Table of bulk modulus and density for crystals that contain tungsten

The following data cover 10 crystals that contain tungsten. Their bulk modulus and density were calculated with PET-OMat-S, using UPET.

<table>
<tr><th>crystal</th><th>bulk modulus (GPa)</th><th>density (g/cm³)</th></tr>
<tr><td>ZnCdW2Se8 (P2)</td><td>46</td><td>7.05</td></tr>
<tr><td>WSnO5 (Cc)</td><td>83</td><td>7.18</td></tr>
<tr><td>In2FeCu4W (R-3m)</td><td>132</td><td>10.18</td></tr>
<tr><td>NbVW2Si4Ge4 (Pmmm)</td><td>169</td><td>8.64</td></tr>
<tr><td>VWO4 (P2_1/c)</td><td>205</td><td>7.18</td></tr>
<tr><td>AlW2 (Fmmm)</td><td>212</td><td>13.84</td></tr>
<tr><td>TaNb2W5 (I4/mmm)</td><td>248</td><td>15.84</td></tr>
<tr><td>CrRh10W (Cm)</td><td>250</td><td>12.48</td></tr>
<tr><td>TaW14Mo (I-42m)</td><td>276</td><td>17.91</td></tr>
<tr><td>W3MoN4 (P-6m2)</td><td>358</td><td>14.16</td></tr>
</table>

The values of density span the interval between ZnCdW2Se8, with 7.05 g/cm³, and TaW14Mo, with 17.91 g/cm³. The bulk moduli and densities broadly rise together: crystals with a higher bulk modulus mostly show a higher density. VWO4 is an exception: its bulk modulus is higher than that of In2FeCu4W (205 GPa against 132 GPa), yet its density is lower (7.18 g/cm³ against 10.18 g/cm³).